For 17 crystals that contain arsenic, the density and volume per atom were calculated with PET-MAD-S 1.6 using UPET, and the results are gathered in the following table. The mean atomic mass listed in the table is not a result of the calculations but follows directly from the chemical formula.

| crystal | density (g/cm³) | volume per atom (Å³) | mean atomic mass (u) |
|---|---|---|---|
| Sr2Pb2BiAs2Cl3 (Cm) | 5.7 | 30.497 | 105.5 |
| SnPbAs2 (P-6m2) | 6.5 | 30.284 | 118.9 |
| Cs2AuAsCl6 (Fm-3m) | 4.4 | 28.262 | 75.0 |
| In5As4P (Imm2) | 5.4 | 27.854 | 90.5 |
| GaIn3As4 (Cm) | 5.5 | 26.979 | 89.2 |
| AlIn2As3 (I-4m2) | 5.0 | 26.439 | 80.2 |
| Zr4As4C (I4/mmm) | 4.8 | 26.212 | 75.2 |
| Al8Sb4As3P (I-4m2) | 3.9 | 25.773 | 59.9 |
| Zn2Sn2SbAsP2 (P1) | 5.1 | 25.267 | 78.4 |
| CdGeAsP (R3m) | 4.9 | 24.544 | 72.7 |
| Cu4SnAs10 (R3m) | 5.5 | 22.672 | 74.8 |
| Ga7As6P (R3) | 5.1 | 22.424 | 69.2 |
| K2Be2AsP (P-6m2) | 2.6 | 21.683 | 33.7 |
| Al4AsP3 (Cm) | 2.7 | 21.092 | 34.5 |
| In4AsPN2 (P-42m) | 5.9 | 20.736 | 74.1 |
| WMoAsP3 (Cm) | 8.1 | 15.380 | 74.6 |
| AlGa3AsN3 (P3m1) | 5.4 | 13.551 | 44.1 |

In most cases, a crystal whose volume per atom is larger than that of another also has the higher mean atomic mass of the two, though some pairs depart from this pattern. The comparison between Al8Sb4As3P and WMoAsP3 does not fit this picture. The volume per atom of Al8Sb4As3P is 25.773 Å³, larger than the 15.380 Å³ of WMoAsP3, but the mean atomic mass of Al8Sb4As3P is lower, at 59.9 u compared with 74.6 u. Of all the crystals listed, Sr2Pb2BiAs2Cl3 shows the largest volume per atom (30.497 Å³), while the smallest volume per atom belongs to AlGa3AsN3 (13.551 Å³). Al4AsP3 and In4AsPN2 have nearly the same volume per atom, 21.092 Å³ and 20.736 Å³, yet their values of mean atomic mass differ clearly, at 34.5 u and 74.1 u.